The table below lists the distance to the site's neighbours, density of states near the Fermi level and substitution energy of 11 tungsten-doped crystals that contain carbon, all calculated with r2SCAN in the unnamed code.

| crystal | crystal structure | defect | mean distance to neighbours (Å) | DOS within 0.4 eV of the Fermi level (states/eV per atom) | substitution energy (eV) |
|---|---|---|---|---|---|
| Zr2Ta5C7 | C2/m | W-doped, cell of 28 atoms | 2.25 | 0.289 | 1.91 |
| TaMoCN | P3m1 | W-doped, cell of 32 atoms | 2.24 | 0.310 | 0.51 |
| HfNbCN | R3m | W-doped, cell of 28 atoms | 2.23 | 0.309 | 1.92 |
| Hf8CN4 | R-3m | W-doped, cell of 52 atoms | 2.22 | 0.420 | 2.09 |
| TiTaNb2C4 | P2/m | W-doped, cell of 32 atoms | 2.19 | 0.332 | 1.72 |
| TaVC2 | R-3m | W-doped, cell of 28 atoms | 2.19 | 0.410 | 1.68 |
| ZrHfC | Pmn2_1 | W-doped, cell of 24 atoms | 2.15 | 0.523 | 0.89 |
| Ta2GaC | P6_3/mmc | W-doped, cell of 32 atoms | 2.15 | 0.346 | 1.30 |
| TaNbC2 | P-6m2 | W-doped, cell of 32 atoms | 2.12 | 0.380 | 1.36 |
| Ti3Al2Mo3C4 | P3m1 | W-doped, cell of 48 atoms | 2.10 | 0.395 | 0.22 |
| GaMo2C | P6_3/mmc | W-doped, cell of 32 atoms | 2.10 | 0.551 | 0.40 |

On the whole, the density of states near the Fermi level and the distance to the site's neighbours move in opposite directions: where the density of states near the Fermi level is higher, the distance to the site's neighbours is usually smaller. Compare W-doped Hf8CN4 and W-doped Ta2GaC: the density of states near the Fermi level is higher for W-doped Hf8CN4 (0.420 states/eV per atom, against 0.346 states/eV per atom), while the distance to the site's neighbours is larger (2.22 Å, against 2.15 Å). Likewise, when W-doped ZrHfC is compared with W-doped Ti3Al2Mo3C4, the density of states near the Fermi level is higher for W-doped ZrHfC (0.523 states/eV per atom, against 0.395 states/eV per atom for W-doped Ti3Al2Mo3C4), but the distance to the site's neighbours of W-doped ZrHfC is larger than that of W-doped Ti3Al2Mo3C4, with 2.15 Å against 2.10 Å. Of the crystals in the table, 6 contain tantalum. Their mean density of states near the Fermi level is 0.344 states/eV per atom, against 0.440 states/eV per atom for the others. Of all the crystals in the table, W-doped GaMo2C has the highest density of states near the Fermi level, at 0.551 states/eV per atom, and W-doped Zr2Ta5C7 has the lowest, at 0.289 states/eV per atom. The defects considered here are neutral, and their energies refer to atoms exchanged with the pure elements.